Table of band gap on the k-point mesh and net spin moment per atom for crystals that contain manganese

For 13 crystals that contain manganese, the band gap on the k-point mesh and net spin moment per atom were calculated with r2SCAN in VASP and are given below. Before these calculations, all structures were relaxed with PBE+U. Zero stands for any gap under 0.1 eV. No calculation is involved in the mean atomic mass. It is fixed by the formula.

| crystal | structure | gap on the k-point mesh (eV) | mean atomic mass (u) | net moment per atom (μB) |
|---|---|---|---|---|
| MnB4O7 | Pmn2_1 | 3.98 | 17.5 | 0.417 |
| RbMnF5 | Pmc2_1 | 2.46 | 33.6 | 0.429 |
| Mn3NiF8 | Cmm2 | 2.32 | 31.3 | 0.001 |
| MnCoNiF6 | P4_2nm | 1.79 | 31.8 | 0.001 |
| Cs3MnO3 | P2_1/c | 1.66 | 71.7 | 0.000 |
| VMnBiO5 | P-1 | 1.53 | 49.4 | 0.625 |
| Mn11ZnO16 | C2 | 0.96 | 33.1 | 0.179 |
| SrMnInO4 | Pnma | 0.84 | 45.9 | 0.000 |
| Mn3Ag2SnO8 | Cmc2_1 | 0.40 | 44.8 | 0.786 |
| LiMn8O16 | P1 | 0.00 | 28.1 | 0.999 |
| Ti2MnO4 | spinel | 0.00 | 30.7 | 0.793 |
| MnCu2O2F | P-1 | 0.00 | 38.8 | 0.667 |
| Sr4Mn6WO16 | I-4m2 | 0.00 | 41.5 | 0.889 |

The mean band gap on the k-point mesh is 0.94 eV for the 10 crystals that contain oxygen and 2.19 eV for all others. Where the band gap on the k-point mesh is larger, the net spin moment per atom is usually smaller. The trend does not hold for RbMnF5 compared with SrMnInO4. With a band gap on the k-point mesh of 2.46 eV against 0.84 eV, RbMnF5 still has the larger net spin moment per atom, 0.429 μB against 0.000 μB.